Below you will find 9 crystals of space group P3m1 that contain nitrogen. Their density, transverse speed of sound, shear modulus and elastic constant C12 were calculated with PET-OMat-S, and UPET was the program used.

| crystal | density (g/cm³) | transverse speed of sound (km/s) | shear modulus (GPa) | C12 (GPa) |
|---|---|---|---|---|
| Ga3InN4 | 6.159 | 3.74 | 86 | 89.26 |
| TiCrMoN3 | 6.935 | 3.60 | 90 | 155.27 |
| YAlInN3 | 6.256 | 3.60 | 81 | 136.95 |
| TaW2CN2 | 15.248 | 3.56 | 193 | 208.09 |
| Zr2HfCN2 | 9.022 | 4.01 | 145 | 129.26 |
| Sc4AlGa3N8 | 4.202 | 3.90 | 64 | 99.87 |
| AlIn2N3 | 5.820 | 3.36 | 66 | 86.76 |
| In8Sb3As4N | 5.450 | 1.55 | 13 | 42.48 |
| ZnSnN2 | 6.267 | 3.16 | 63 | 92.99 |

The highest shear modulus belongs to TaW2CN2, at 193 GPa. At the other end sits In8Sb3As4N, whose shear modulus of 13 GPa is the lowest in the table. Next, compare density and shear modulus. In this table, a higher density usually goes along with a higher shear modulus. Exceptions do occur, such as ZnSnN2 compared with Ga3InN4. With 6.267 g/cm³ against 6.159 g/cm³, ZnSnN2 has the higher density, but its shear modulus (63 GPa) is lower than that of Ga3InN4 (86 GPa).